Table of bulk modulus, Young's modulus, longitudinal speed of sound and Poisson's ratio for crystals that contain tellurium

This table holds calculated bulk modulus, Young's modulus, longitudinal speed of sound and Poisson's ratio for 12 crystals that contain tellurium. The method is LDA, and the program is Quantum ESPRESSO.

```
crystal,bulk modulus (GPa),Young's modulus (GPa),longitudinal speed of sound (km/s),Poisson's ratio
BeTe (zinc blende),64.53,106.6,4.815,0.225
Zn4TeSe2S (Amm2),67.73,79.0,4.470,0.306
Zn4TeSe3 (P-43m),67.47,76.7,4.331,0.311
MgTe (wurtzite),38.96,31.8,3.737,0.364
Sr3SnTe4 (Pm-3m),41.05,57.3,3.608,0.267
CdTe (rock salt),65.52,67.3,3.594,0.329
ZnCd2Te2Se (P3m1),50.16,43.8,3.479,0.354
TeSe5 (C2),39.57,60.2,3.474,0.246
CdTe (wurtzite),46.40,39.9,3.313,0.357
GaInCdTe4 (I-4),35.34,47.9,3.139,0.274
HgTe (rock salt),67.36,61.1,3.060,0.349
HgTe (wurtzite),47.49,38.9,2.865,0.364
```

The Young's modulus of TeSe5 is 60.2 GPa, that of HgTe (rock salt) 61.1 GPa, close to each other. Yet the Poisson's ratio is 0.246 for TeSe5 and 0.349 for HgTe (rock salt). Crystals with a higher Young's modulus mostly have a lower Poisson's ratio. TeSe5 and Zn4TeSe2S are one counterexample. The Young's modulus of Zn4TeSe2S (79.0 GPa) is higher than that of TeSe5 (60.2 GPa), but the Poisson's ratio of Zn4TeSe2S (0.306) is higher than that of TeSe5 (0.246).